Table contents: change in volume per atom, distance to the site's neighbours and density of states near the Fermi level of 15 point defects in crystals that contain sulfur, from PBE+D3(BJ) calculations performed with VASP 6.6.1.

| crystal | crystal structure | defect | change in volume (%) | mean distance to neighbours (Å) | DOS within 0.4 eV of the Fermi level (states/eV per atom) |
|---|---|---|---|---|---|
| ReWSeS3 | P3m1 | 8.33% P | 0.894 | 2.401 | 0.21 |
| TaMoS4 | P-6m2 | 6.25% Cl, −1% biaxial strain in the (0001) plane | 0.562 | 2.529 | 0.25 |
| Zr2Hf3Te5S5 | P3m1 | 25% Sc | -0.269 | 2.482 | 0.27 |
| TiSnSe2S2 | P3m1 | 12.5% P | -2.153 | 2.566 | 0.30 |
| TaWSe3S | P3m1 | V-doped, cell of 24 atoms | -1.134 | 2.514 | 0.33 |
| TaWS4 | P-6m2 | Nb-doped, +1% biaxial strain in the (0001) plane, cell of 24 atoms | -0.087 | 2.459 | 0.33 |
| PdPtTe2S2 | Pm | Cl-doped, cell of 24 atoms | -0.181 | 2.532 | 0.35 |
| NbWSeS3 | P3m1 | Zr-doped, cell of 24 atoms | 1.798 | 2.574 | 0.37 |
| VWTe2S2 | P-6m2 | Cr-doped, cell of 24 atoms | -0.033 | 2.627 | 0.41 |
| TaS2 | R-3m | P-doped, cell of 24 atoms | -0.168 | 2.463 | 0.43 |
| TaMoSe3S | P3m1 | As-doped, cell of 24 atoms | -0.959 | 2.568 | 0.48 |
| VMoSe2S2 | P-6m2 | Sc-doped, +2.4% biaxial strain in the (0001) plane, cell of 24 atoms | -1.712 | 2.504 | 0.48 |
| TaFeS4 | P-6m2 | 6.25% Br | 2.028 | 2.657 | 0.51 |
| TiSnTe2S2 | P3m1 | Cl-doped, cell of 24 atoms | 1.529 | 2.810 | 0.52 |
| TaBiS4 | P-6m2 | Sn-doped, cell of 24 atoms | -1.833 | 2.580 | 0.60 |

Crystals with a larger distance to the site's neighbours tend to have a higher density of states near the Fermi level. For TiSnSe2S2 with 12.5% P and P-doped TaS2 the trend does not hold: TiSnSe2S2 with 12.5% P has the larger distance to the site's neighbours (2.566 Å, 2.463 Å for P-doped TaS2), and its density of states near the Fermi level of 0.30 states/eV per atom is lower than the 0.43 states/eV per atom of P-doped TaS2. TaMoS4 with 6.25% Cl and Nb-doped TaWS4 also depart from the trend. TaMoS4 with 6.25% Cl has the larger distance to the site's neighbours (2.529 Å against 2.459 Å), but its density of states near the Fermi level is lower than that of Nb-doped TaWS4 (0.25 states/eV per atom against 0.33 states/eV per atom). The highest density of states near the Fermi level is found for Sn-doped TaBiS4, the lowest density of states near the Fermi level for ReWSeS3 with 8.33% P. Distance to the site's neighbours is almost the same for TiSnSe2S2 with 12.5% P and As-doped TaMoSe3S (2.566 Å, 2.568 Å), whereas their density of states near the Fermi level values are 0.30 states/eV per atom and 0.48 states/eV per atom.